## Crystals that contain lead and their minimum direct gap, density and mean nearest-neighbour distance

This table lists minimum direct gap, density and mean nearest-neighbour distance for 9 crystals that contain lead, all calculated with r2SCAN in VASP.

```
crystal,minimum direct gap (eV),density (g/cm³),mean nearest-neighbour distance (Å)
Sn4PbTe5 (I4/mmm),0.3,6.7,3.176
SnPb5TeSe5 (P3m1),0.5,7.7,3.076
Pb2TeSe (R3m),1.5,6.2,2.941
Hg3Pb2Te4Se (Imm2),0.9,7.2,2.825
Zn4Cd2SnPbTe8 (Pm),1.5,5.8,2.721
TiPbS3 (P4mm),0.9,4.8,2.405
Ag2GePbS4 (Ama2),1.8,5.7,2.373
Hf2SnPbO6 (P4/mmm),2.5,9.3,2.222
Si2PbN4 (P2_1/m),1.3,5.9,1.778
```

The range of minimum direct gap runs from 0.3 eV for Sn4PbTe5 up to 2.5 eV for Hf2SnPbO6. Crystals with a larger minimum direct gap mostly have a smaller mean nearest-neighbour distance. One exception is Pb2TeSe against TiPbS3: Pb2TeSe has the larger minimum direct gap (1.5 eV versus 0.9 eV), but its mean nearest-neighbour distance is larger, 2.941 Å versus 2.405 Å. Take the 5 crystals that contain tellurium: mean minimum direct gap 0.9 eV. The others: mean minimum direct gap 1.6 eV.